The basal-plane product of resistivity and mean free path, c-axis Drude plasma energy and elastic constant C13 shown for the following 7 crystals of space group I-4m2 that contain silver were obtained by calculation, with r2SCAN as the method and the unnamed code as the code. The mean atomic mass comes from the formula of each crystal rather than from the calculations.

| crystal | basal-plane product of resistivity and mean free path (×10⁻¹⁶ Ω m²) | c-axis Drude plasma energy (eV) | mean atomic mass (u) | C13 (GPa) |
|---|---|---|---|---|
| TiGa2Ag | 12.341 | 5.86 | 74 | 76.8 |
| TiAl2Ag | 11.484 | 5.65 | 52 | 80.7 |
| CuAg2Sn | 12.565 | 5.94 | 99 | 92.9 |
| InCuAg2 | 8.707 | 8.88 | 99 | 98.5 |
| AlCuAg2 | 7.905 | 7.67 | 77 | 105.0 |
| Cu2AgPt | 9.466 | 6.74 | 108 | 148.1 |
| Cu2AgIr | 13.975 | 2.44 | 107 | 161.2 |

Among these crystals, Cu2AgIr has the highest elastic constant C13 (161.2 GPa) and TiGa2Ag the lowest (76.8 GPa). As a rule, the mean atomic mass is higher where the elastic constant C13 is higher, though the trend is not strict. Compare AlCuAg2 with CuAg2Sn: the elastic constant C13 is 105.0 GPa for AlCuAg2 and 92.9 GPa for CuAg2Sn, so AlCuAg2 has the higher elastic constant C13. Its mean atomic mass, however, is lower, 77 u against 99 u.